### Table of distance to the site's neighbours and change in volume per atom: point defects in crystals that contain silicon

We calculated distance to the site's neighbours and change in volume per atom for 19 point defects in crystals that contain silicon with PBE, running VASP 6.6.1. The values follow.

```
crystal      crystal structure                                             defect  mean distance to neighbours (Å)  change in volume (%)
ZrTi3Si4                    Pm                                            16.7% V                            2.661                  -1.3
BaSi2                     Pnma                         As-doped, cell of 24 atoms                            2.475                  -0.2
HfPtSi2                 Pmc2_1  12.5% Au, −1.2% biaxial strain in the (010) plane                            2.621                   0.4
Ni3PtSi2Ge2               P4mm      25% Al, −1% biaxial strain in the (001) plane                            2.624                   0.5
MoSi2C3                   P3m1                         Al-doped, cell of 48 atoms                            2.003                   0.6
CoNiSi4                   Pmmn                         Mn-doped, cell of 24 atoms                            2.326                   0.8
PdPtRu2Si4                  Pm                                           12.5% Zn                            2.589                   0.9
Ta2Si                   I4/mcm                         Sn-doped, cell of 24 atoms                            3.068                   1.0
SiO2                    P3_121                          N-doped, cell of 27 atoms                            1.707                   1.0
Si2GeC                     R3m                         Ga-doped, cell of 32 atoms                            2.154                   1.2
Pt4Si3Ge                    Pm                                           8.33% In                            2.773                   1.8
ZnSiN2                  Pna2_1                                           12.5% Ga                            1.928                   1.8
Si2GeO6                     C2                                           12.5% Al                            1.749                   2.1
Mo2Si3C5                   R3m                         Sb-doped, cell of 40 atoms                            2.090                   2.2
HfTi3Si8                  Amm2                                           6.25% In                            2.878                   2.7
WSi2                    I4/mmm                         Sb-doped, cell of 27 atoms                            2.721                   2.8
TiSiC2                  P6_3mc                                           12.5% Sb                            2.128                   3.0
Si5C                      P3m1                          P-doped, cell of 24 atoms                            2.460                   4.7
Ti3Co2NiSi3               Amm2                                           16.7% In                            2.657                   4.8
```

Distance to the site's neighbours ranges from 1.707 Å for N-doped SiO2 to 3.068 Å for Sn-doped Ta2Si. Distance to the site's neighbours and change in volume per atom show no clear relation in this table.